Computed Poisson's ratio and formation energy of crystals of space group Fm-3m

The following table gives calculated Poisson's ratio and formation energy for 9 crystals of space group Fm-3m. The calculations used PET-OMAD-S as implemented in UPET 0.3.1.

```
crystal    Poisson's ratio  formation energy (eV/atom)
Cs2SnI6               0.26                      −1.080
Sr6BiSbN2             0.17                      −0.985
Sr6BiAsN2             0.12                      −0.948
Sr6BiPN2              0.13                      −0.903
BaSrPb6               0.32                      −0.381
V3Mo                  0.44                      −0.079
LiAg7                 0.34                      −0.065
CsRb3                 0.36                      −0.002
Ta3V                  0.44                       0.044
```

In most pairs of crystals, the one whose Poisson's ratio is higher also has the higher formation energy. One departure from the trend concerns Cs2SnI6 and Sr6BiAsN2. The Poisson's ratio is 0.26 for Cs2SnI6 and 0.12 for Sr6BiAsN2, while the formation energy is −1.080 eV/atom and −0.948 eV/atom respectively, so the formation energy of Cs2SnI6 is lower. A mean formation energy of −0.945 eV/atom applies to the 3 crystals that contain bismuth, while the rest average −0.261 eV/atom. The formation energy decreases steadily down the group in the series Sr6BiPN2 −0.903 eV/atom, Sr6BiAsN2 −0.948 eV/atom, Sr6BiSbN2 −0.985 eV/atom. Among the crystals listed, Ta3V has the highest formation energy, at 0.044 eV/atom, and Cs2SnI6 the lowest formation energy, at −1.080 eV/atom.